Calculated minimum optical phonon frequency and shear modulus for crystals of space group I-42d

The table below lists 7 crystals of space group I-42d with their minimum optical phonon frequency and shear modulus. All of these values come from SevenNet-l3i5 calculations run in SevenNet 0.13.0.

```json
[
  {"crystal": "Mg2GeO4", "min. optical phonon at Γ (cm⁻¹)": 109, "shear modulus (GPa)": 38.70},
  {"crystal": "MgSiP2", "min. optical phonon at Γ (cm⁻¹)": 121, "shear modulus (GPa)": 28.81},
  {"crystal": "MgSiN2", "min. optical phonon at Γ (cm⁻¹)": 291, "shear modulus (GPa)": 97.91},
  {"crystal": "In2SnTe", "min. optical phonon at Γ (cm⁻¹)": 24, "shear modulus (GPa)": 5.82},
  {"crystal": "MgSiAs2", "min. optical phonon at Γ (cm⁻¹)": 72, "shear modulus (GPa)": 20.24},
  {"crystal": "ZnBeS2", "min. optical phonon at Γ (cm⁻¹)": 107, "shear modulus (GPa)": 38.76},
  {"crystal": "CuGeP2", "min. optical phonon at Γ (cm⁻¹)": 82, "shear modulus (GPa)": 24.85}
]
```

If you sort by shear modulus, the minimum optical phonon frequency tends to climb along with it. It is a tendency, not a strict rule. Not every pair fits. For ZnBeS2 the shear modulus is 38.76 GPa and for MgSiP2 it is 28.81 GPa, so ZnBeS2 is ahead there. Its minimum optical phonon frequency, however, is lower: 107 cm⁻¹ for ZnBeS2, 121 cm⁻¹ for MgSiP2. The 3 crystals that contain silicon have a mean minimum optical phonon frequency of 161 cm⁻¹. For the rest, the mean is 80 cm⁻¹.